### Data set: crystals that contain lanthanum and their mean nearest-neighbour distance, band gap and formation energy

The mean nearest-neighbour distance, band gap and formation energy of 12 crystals that contain lanthanum are given below. These values come from calculations with LDA in the unnamed code.

```
crystal,structure,mean nearest-neighbour distance (Å),band gap (eV),formation energy (eV/atom)
La2I3Br3,Amm2,3.0675,1.66,-2.136
La4Mn3Co5Ge4,R3m,2.4140,0.00,-0.320
NaLaZr2O6,Fm-3m,2.2043,2.63,-3.357
LaAl2BiO6,P4/mmm,2.0163,3.05,-3.052
LiLaSO,P4/nmm,2.3649,3.02,-2.693
La2GaNi8Cu,P-6m2,2.4662,0.00,-0.343
LaY4P5,R-3m,2.8059,0.00,-1.671
LaScAl2O6,P4/mmm,1.9617,2.00,-3.472
LaNb2AlO8,C2,1.9065,3.04,-3.157
LaScTaNbO8,C2,1.9513,3.38,-3.446
LaYNb2O8,C2,1.9554,3.51,-3.495
LaMg2Cu9,P6_3/mmc,2.5160,0.00,-0.153
```

The band gap and the mean nearest-neighbour distance are roughly opposed here. A larger band gap generally comes with a smaller mean nearest-neighbour distance. An example against the trend is La2I3Br3 compared with La4Mn3Co5Ge4. With 1.66 eV against 0.00 eV, La2I3Br3 has the larger band gap. Its mean nearest-neighbour distance, however, is larger: 3.0675 Å against 2.4140 Å. We find the same kind of exception for LiLaSO and LaScAl2O6. Here LiLaSO has the larger band gap, 3.02 eV compared with 2.00 eV. Its mean nearest-neighbour distance should then follow the tendency. Instead, the mean nearest-neighbour distance of LiLaSO is larger, at 2.3649 Å compared with 1.9617 Å for LaScAl2O6. Of all the crystals, La2I3Br3 has the largest mean nearest-neighbour distance, with 3.0675 Å. At the other end stands LaNb2AlO8, with 1.9065 Å.

Not every crystal in this list may be possible to make. Calculations of this kind do not answer that question. Some exist only on paper.